We consider 15 crystals that contain nitrogen. For each of them, density, minimum direct gap and effective hole mass were calculated with rSCAN, using VASP.

| crystal | structure | density (g/cm³) | minimum direct gap (eV) | hole mass (mₑ) |
|---|---|---|---|---|
| HgSiPN | P3m1 | 6.585 | 0.3 | 0.30 |
| ScIn2N3 | P3m1 | 5.781 | 1.0 | 0.50 |
| AlGaIn2N4 | Pm | 6.025 | 1.1 | 0.41 |
| YSc2N3 | P-3m1 | 4.909 | 1.1 | 0.36 |
| YSc2InN4 | Pmm2 | 5.790 | 1.2 | 0.51 |
| ZnSiN2 | P3m1 | 4.831 | 1.2 | 0.75 |
| InAlN2 | P3m1 | 5.466 | 1.4 | 0.50 |
| Al3Ga3In2N8 | Pm | 5.470 | 1.5 | 0.67 |
| RbTaN2 | R-3m | 8.389 | 2.1 | 0.36 |
| NaTaN2 | R-3m | 8.126 | 2.2 | 0.36 |
| Y3Al2BN6 | P3m1 | 4.242 | 2.3 | 2.09 |
| AlGa2N3 | Imm2 | 5.225 | 3.0 | 0.50 |
| ScAlN2 | R-3m | 4.236 | 3.0 | 0.49 |
| GaAlN2 | P3m1 | 4.763 | 3.4 | 0.70 |
| Si3N4 | P6_3/m | 3.216 | 5.2 | 1.02 |

Of all the crystals, RbTaN2 has the highest density, with 8.389 g/cm³. At the other end stands Si3N4, with 3.216 g/cm³. There is a general trend between the density and the effective hole mass. It is not strict, but a higher density mostly means a smaller effective hole mass.

YSc2InN4 and YSc2N3 run against this tendency. Although YSc2InN4 has the higher density (5.790 g/cm³, compared with 4.909 g/cm³ for YSc2N3), its effective hole mass of 0.51 mₑ is larger than the 0.36 mₑ of YSc2N3. Take Y3Al2BN6 (density 4.242 g/cm³) and ScAlN2 (density 4.236 g/cm³). These values are close. The effective hole masses, 2.09 mₑ and 0.49 mₑ, are not.